# Density of states near the Fermi level and substitution energy of potassium-doped crystals

For 13 potassium-doped crystals, the density of states near the Fermi level and substitution energy given here were calculated with r2SCAN, using VASP.

| crystal | crystal structure | defect | DOS within 0.4 eV of the Fermi level (states/eV per atom) | substitution energy (eV) |
|---|---|---|---|---|
| CsO2 | I4/mmm | K-doped, cell of 24 atoms | 1.5 | 0.16 |
| Ba3P | P6_3/mcm | K-doped, cell of 24 atoms | 1.0 | 0.55 |
| SrCd | CsCl type | K-doped, cell of 32 atoms | 0.7 | 1.01 |
| La5Pb3 | P6_3/mcm | K-doped, cell of 32 atoms | 0.8 | 1.16 |
| BaFe2AsP | I4mm | K-doped, cell of 25 atoms | 0.7 | 1.38 |
| SrCu4As2 | R-3m | K-doped, cell of 28 atoms | 0.2 | 1.42 |
| BaSi2 | P6/mmm | K-doped, cell of 36 atoms | 0.5 | 1.46 |
| LaAu | Cmcm | K-doped, cell of 24 atoms | 0.8 | 1.61 |
| BaPd2As2 | I4/mmm | K-doped, cell of 25 atoms | 0.5 | 1.81 |
| BaPtSi3 | I4mm | K-doped, cell of 25 atoms | 0.3 | 1.83 |
| SrSi2 | I4_1/amd | K-doped, cell of 30 atoms | 0.3 | 1.89 |
| LaVGe3 | P6_3/mmc | K-doped, cell of 30 atoms | 0.4 | 2.65 |
| MoP | WC type | K-doped, cell of 36 atoms | 0.4 | 5.32 |

Of all entries, K-doped CsO2 has the lowest substitution energy at 0.16 eV, and K-doped MoP the highest at 5.32 eV. The density of states near the Fermi level and the substitution energy tend to move in opposite directions: a higher density of states near the Fermi level usually comes with a lower substitution energy. K-doped LaVGe3 goes against this trend. Its density of states near the Fermi level is higher than that of K-doped SrCu4As2, 0.4 states/eV per atom against 0.2 states/eV per atom. Yet its substitution energy is higher, 2.65 eV against 1.42 eV.

All defects here are neutral. Their energies refer to atoms exchanged with the pure elements.